# Mean nearest-neighbour distance and surface energy of films that contain hafnium

The mean nearest-neighbour distance and surface energy in this table were calculated for 8 films that contain hafnium with MACE-MPA-0. The calculations were run in MACE 0.3.16.

| crystal | crystal structure | film | mean nearest-neighbour distance (Å) | surface energy (J/m²) |
|---|---|---|---|---|
| HfCo4Ge6(001) | I-42m | 12.8 Å | 2.3502 | 1.3 |
| HfO2(001) | Pbca | 5.0 Å | 2.0464 | 1.3 |
| HfAl3(100) | I4/mmm | 8.0 Å | 2.7939 | 1.6 |
| ZrHfSi2(100) | P2_1/m | 5.3 Å | 2.6166 | 1.9 |
| HfCoNiSi2(100) | I-4m2 | 5.5 Å | 2.3465 | 2.2 |
| HfCr2(10-10) | P6_3/mmc | 13.0 Å | 2.5676 | 2.2 |
| HfTiSi2(010) | Pmc2_1 | 15.3 Å | 2.5069 | 2.2 |
| HfTiN(010) | Cmmm | 15.0 Å | 2.1236 | 2.3 |

The surface energy does not follow the mean nearest-neighbour distance in any clear way here. HfAl3(100) shows the largest mean nearest-neighbour distance in the table (2.7939 Å), while the smallest belongs to HfO2(001) (2.0464 Å). HfCo4Ge6(001) and HfCoNiSi2(100) have nearly the same mean nearest-neighbour distance, 2.3502 Å and 2.3465 Å, but clearly different surface energies, 1.3 J/m² and 2.2 J/m².